In this exercise we work with 11 point defects in crystals that contain fluorine, whose outward shift of the neighbours, gap between filled and empty levels and maximum atomic spin moment were computed at the r2SCAN level in VASP.

```
crystal   crystal structure                                      defect  mean outward shift of neighbours (Å)  gap between filled and empty levels (eV)  max. spin moment of an atom (μB)
CsCdF3     cubic perovskite                Cd vacancy, cell of 39 atoms                                 0.169                                       0.0                              0.13
SrF2               fluorite                Sr vacancy, cell of 23 atoms                                 0.158                                       0.0                              0.19
NaHF2                I4/mcm                Na vacancy, cell of 31 atoms                                 0.110                                       0.0                              0.09
ZrMnF6                Fm-3m                Mn vacancy, cell of 31 atoms                                 0.102                                       0.0                              4.07
K2PO3F                 Pnma   K vacancy (7-fold site), cell of 27 atoms                                 0.089                                       0.0                              0.10
Sc3C2F                P-3m1  Sc vacancy (6-fold site), cell of 23 atoms                                 0.083                                       0.0                              0.35
ZrVF6                 Fm-3m          Zr-on-V antisite, cell of 32 atoms                                 0.020                                       0.0                              2.64
BaIF                 P4/nmm                 I vacancy, cell of 23 atoms                                -0.018                                       0.7                              0.01
TlAgGeF6              F-43m         Ge-on-Ag antisite, cell of 36 atoms                                -0.040                                       0.0                              0.22
PbF2                   Pnma   F vacancy (3-fold site), cell of 23 atoms                                -0.076                                       0.6                              0.18
NaBiF6                Fm-3m                Bi vacancy, cell of 31 atoms                                -0.392                                       0.1                              0.77
```

Next, set gap between filled and empty levels against outward shift of the neighbours. On the whole, the crystals with a larger gap between filled and empty levels are those with a smaller outward shift of the neighbours. The I vacancy in BaIF runs against this trend. Its gap between filled and empty levels is larger than that of the Bi vacancy in NaBiF6 (0.7 eV against 0.1 eV), yet its outward shift of the neighbours is larger (-0.018 Å against -0.392 Å).